The table below lists the minimum optical phonon frequency and lattice parameter a of 7 crystals of space group Pm-3m that contain carbon, calculated with PBEsol in SIESTA.

| crystal | min. optical phonon at Γ (cm⁻¹) | a (Å) |
|---|---|---|
| Lu3InC | 85 | 4.72 |
| Lu3TlC | 79 | 4.72 |
| Lu3AlC | 82 | 4.68 |
| Ta3VC4 | 151 | 4.38 |
| HfV3C4 | 176 | 4.28 |
| TaV3C4 | 191 | 4.24 |
| Re3SnC | −120 | 4.13 |

Taking only the 3 crystals that contain lutetium, the mean lattice parameter a comes to 4.71 Å. The remaining crystals give 4.26 Å. In this set of crystals, the lattice parameter a does not follow the minimum optical phonon frequency in any clear way. By convention, the table gives imaginary frequencies with a minus sign. Any negative entry signals that the structure is not stable in its present form.